Calculations with PBEsol in the unnamed code supply the distance to the site's neighbours and maximum atomic spin moment of the 16 point defects in crystals that contain vanadium shown below.

```
crystal,crystal structure,defect,mean distance to neighbours (Å),max. spin moment of an atom (μB)
ScVO4,I4_1/a,10% Pb,2.0384,0.088
Na3VO4,I-42m,"Hf-doped, +2.4% biaxial strain in the (001) plane, cell of 32 atoms",1.9454,0.169
LuVO4,I4_1/amd,12.5% P,2.1789,0.351
Sr3V2O8,R-3m,"P-doped, cell of 52 atoms",2.2118,0.378
NaV3O8,P2_1/m,16.7% Hf,2.0202,0.417
V2O5,C2/c,10% N,1.8313,0.582
Mg2VO4,spinel,"P-doped, cell of 28 atoms",2.0317,0.955
V2O3,R-3c,"Ti-doped, cell of 40 atoms",1.9947,0.986
VO2,P4_2/mnm,"La-doped, cell of 24 atoms",2.3081,1.089
NbVO4,I4_1md,25% W,1.9524,1.349
VPt3,Cu3Au type,"Ag-doped, cell of 32 atoms",2.7590,1.513
VBrO,–,"12.5% Cl, sheet",2.3837,1.607
V3CrO8,Cmmm,"Ta-doped, cell of 24 atoms",1.9712,2.046
Mg2VO3,Immm,"S-doped, cell of 36 atoms",2.3078,2.076
VCrO3,R3c,"Mn-doped, cell of 40 atoms",1.9953,3.015
LiVMnO4,Cmcm,4.17% N,1.7848,3.789
```

The largest maximum atomic spin moment in the table belongs to LiVMnO4 with 4.17% N (3.789 μB). The smallest is that of ScVO4 with 10% Pb (0.088 μB). No clear relation between the distance to the site's neighbours and the maximum atomic spin moment can be discerned in this table. With respect to distance to the site's neighbours, P-doped Mg2VO4 and Mn-doped VCrO3 are almost alike, at 2.0317 Å and 1.9953 Å. With respect to maximum atomic spin moment, they are not: 0.955 μB against 3.015 μB.